**Density of states near the Fermi level and formation energy for a set of crystals of two elements**

This entry covers 12 crystals of two elements. Their density of states near the Fermi level and formation energy were calculated with PBEsol, using GPAW 26.7.0. Unlike the other columns, the mean atomic mass follows directly from the formula.

| crystal | DOS within 0.2 eV of the Fermi level (states/eV per atom) | mean atomic mass (u) | formation energy (eV/atom) |
|---|---|---|---|
| Sb2Te3 (I4_1md) | 0.204 | 125.26 | 0.1128 |
| PdSn4 (Ccce) | 0.332 | 116.25 | −0.2933 |
| CaZn5 (P6/mmm) | 0.333 | 61.16 | −0.2267 |
| SbAs (P4/mmm) | 0.466 | 98.34 | 0.1642 |
| NbAl (Cmmm) | 0.480 | 59.94 | −0.2656 |
| TaSi (I-4m2) | 0.514 | 104.52 | 0.1057 |
| GaSb (rock salt) | 0.554 | 95.74 | 0.0136 |
| CoCu3 (P4/mmm) | 0.731 | 62.39 | 0.0995 |
| LaZn2 (P6/mmm) | 0.820 | 89.89 | −0.3180 |
| Co2B (I4/mcm) | 1.057 | 42.89 | −0.2991 |
| Co4N (P-43m) | 1.110 | 49.95 | 0.2480 |
| FeCo (P3m1) | 1.362 | 57.39 | 0.0794 |

The formation energy and the mean atomic mass show no clear relation in this table. The formation energy hardly separates PdSn4 (−0.2933 eV/atom) from Co2B (−0.2991 eV/atom). The mean atomic mass does, with 116.25 u against 42.89 u.